Below are the effective hole mass and minimum direct gap for 15 crystals of space group R3m. All values are my own calculations, done with LAK in VASP 6.6.1. Structure relaxation was done earlier, with PBEsol.

```
crystal       hole mass (mₑ)  minimum direct gap (eV)
Rb2TeBr3Cl3             1.56                      2.7
MgZn4Se5                0.40                      2.5
Sc2AlIn2N5              0.60                      2.3
Y2ScInN4                0.46                      2.1
ScInN2                  0.96                      2.1
Si7Ge                   0.22                      2.0
Y2GaInN4                0.70                      1.9
B2PN                    0.28                      1.8
Ti5Pt5Si2Ge3            0.64                      1.6
Cd5SeS4                 0.46                      1.5
AlB3P2N2                0.38                      1.4
Al5SbAs2P2              0.30                      1.3
Y2Ni2BiSb               0.22                      1.3
MgPb4TeSe4              0.17                      1.0
In4As3P                 0.13                      0.8
```

Rb2TeBr3Cl3 has the largest minimum direct gap in the table, 2.7 eV, and In4As3P has the smallest minimum direct gap, 0.8 eV. Sorting by effective hole mass roughly sorts by minimum direct gap too, since larger effective hole masses tend to come with larger minimum direct gaps. An exception is Y2GaInN4: its effective hole mass is larger than that of MgZn4Se5 (0.70 mₑ against 0.40 mₑ), yet its minimum direct gap is smaller (1.9 eV against 2.5 eV). Taking only the 4 crystals that contain phosphorus, I get a mean minimum direct gap of 1.3 eV, against 1.9 eV for all other entries.